# Crystals of space group P2/m, calculated maximum zone-centre phonon frequency without LO shift, mean nearest-neighbour distance and minimum optical phonon frequency

For 9 crystals of space group P2/m, the table lists maximum zone-centre phonon frequency without LO shift, mean nearest-neighbour distance and minimum optical phonon frequency as calculated at the PET-OMat-S level in UPET 0.3.1.

```
crystal	max. phonon at Γ, no LO shift (cm⁻¹)	mean nearest-neighbour distance (Å)	min. optical phonon at Γ (cm⁻¹)
ZrVMo2	257.32	2.6707	133
VCuI2F	260.78	2.4735	-163
Li4LaNbN4	631.52	2.0549	-242
BaCaCd4Sb4	142.11	3.0109	40
VCuCl2F	511.67	2.2771	37
VCuBr2F	510.62	2.3596	20
Mn3Ni2Pd	263.13	2.5391	74
Li2TiNiS4	418.74	2.3740	-78
TiTaAl2	320.01	2.8656	110
```

At the top end of minimum optical phonon frequency is ZrVMo2 with 133 cm⁻¹. At the bottom end is Li4LaNbN4 with −242 cm⁻¹. As a rule, a larger mean nearest-neighbour distance goes with a higher minimum optical phonon frequency in this table, with some exceptions. VCuI2F goes against this. Its mean nearest-neighbour distance is larger than that of VCuCl2F (2.4735 Å against 2.2771 Å), yet its minimum optical phonon frequency is lower (−163 cm⁻¹ against 37 cm⁻¹). I see the same kind of exception when comparing BaCaCd4Sb4 with ZrVMo2. The mean nearest-neighbour distance of BaCaCd4Sb4 is larger, 3.0109 Å against 2.6707 Å, yet the minimum optical phonon frequency of BaCaCd4Sb4 is lower, 40 cm⁻¹ against 133 cm⁻¹ for ZrVMo2. Replacing one element by the next in its group lowers the minimum optical phonon frequency at every step (VCuCl2F 37 cm⁻¹, VCuBr2F 20 cm⁻¹, VCuI2F −163 cm⁻¹). A negative frequency in the table below is an imaginary one, and it shows that the structure is not stable in this arrangement.